Table of Fermi velocity and density of states near the Fermi level for crystals that contain aluminium

For 18 crystals that contain aluminium, the Fermi velocity and density of states near the Fermi level given here come from WC calculations run in FLEUR. The crystal structures were relaxed beforehand with r2SCAN. The formula alone fixes the mean atomic mass, so this column is not a computed result.

| crystal | structure | mean atomic mass (u) | mean Fermi velocity (×10⁵ m/s) | DOS within 0.2 eV of the Fermi level (states/eV per atom) |
|---|---|---|---|---|
| Ti2AlCu | Pmmm | 46.57 | 3.060 | 1.0 |
| AlMo3 | Immm | 78.71 | 3.800 | 0.8 |
| TiAlPt2 | P4/mmm | 116.25 | 3.539 | 0.7 |
| Ti2AlW | P4/mmm | 76.64 | 3.833 | 0.6 |
| TiTaAlW | P4mm | 109.91 | 2.808 | 0.6 |
| TiAlWMo | P4mm | 88.66 | 2.855 | 0.6 |
| Al2SbP | P4/mmm | 51.67 | 6.074 | 0.5 |
| TaAlCu2 | P4/mmm | 83.76 | 5.915 | 0.5 |
| Al2Rh | antifluorite | 52.29 | 8.043 | 0.5 |
| InAlSb2 | Amm2 | 96.33 | 7.203 | 0.5 |
| Al2Ir | antifluorite | 82.06 | 8.457 | 0.4 |
| AlAs | rock salt | 50.95 | 7.507 | 0.4 |
| TiAlNiRu | P4mm | 58.65 | 3.597 | 0.4 |
| AlInAs2 | P-3m1 | 72.91 | 6.477 | 0.4 |
| Al2TeS | P4/mmm | 53.41 | 8.283 | 0.3 |
| Al2Au | antifluorite | 83.64 | 10.905 | 0.3 |
| Al2Cu | antifluorite | 39.17 | 11.360 | 0.3 |
| Al2CuIr | P4/mmm | 77.43 | 7.228 | 0.3 |

The Fermi velocity of Al2Cu, 11.360 ×10⁵ m/s, is the highest Fermi velocity listed, while that of TiTaAlW, 2.808 ×10⁵ m/s, is the lowest Fermi velocity. The density of states near the Fermi level tends to run against the Fermi velocity: a higher Fermi velocity usually comes with a lower density of states near the Fermi level.

The tendency does not hold for Al2SbP and TiAlNiRu. With a higher Fermi velocity (6.074 ×10⁵ m/s against 3.597 ×10⁵ m/s), Al2SbP still has a higher density of states near the Fermi level (0.5 states/eV per atom against 0.4 states/eV per atom). A close Fermi velocity, 3.539 ×10⁵ m/s against 3.597 ×10⁵ m/s, does not give TiAlPt2 and TiAlNiRu a close density of states near the Fermi level, which is 0.7 states/eV per atom against 0.4 states/eV per atom. For the 6 crystals that contain titanium, the mean Fermi velocity comes to 3.282 ×10⁵ m/s, while the other crystals give 7.604 ×10⁵ m/s.